## Calculated density and volume per atom of crystals of space group I4/mmm

The table below lists 11 crystals of space group I4/mmm with their density and volume per atom, all calculated with LDA in Quantum ESPRESSO.

```
crystal	density (g/cm³)	volume per atom (Å³)
LaOs2Si2	11.127	17.2
Ni	9.618	10.1
VNi3	9.032	10.4
Ti2Ta2P3N	8.326	14.1
LaPd2P2	8.188	16.8
LaRh2Si2	7.914	16.8
LaRu2Si2	7.744	17.0
CrN	6.760	8.1
ZrNi2Si2	6.716	13.1
LiNi2P2	5.024	12.3
Nb2S5	2.481	33.1
```

The volume per atom ranges from 8.1 Å³ for CrN up to 33.1 Å³ for Nb2S5. The density does not follow the volume per atom in any clear way across these crystals. For reference: density equals mean atomic mass over volume per atom. Taking the mass in u and the volume in Å³, the factor 1.6605 converts the ratio to g/cm³. Averaged over the 4 entries that contain nickel, the volume per atom is 11.5 Å³. The remaining crystals average 17.6 Å³.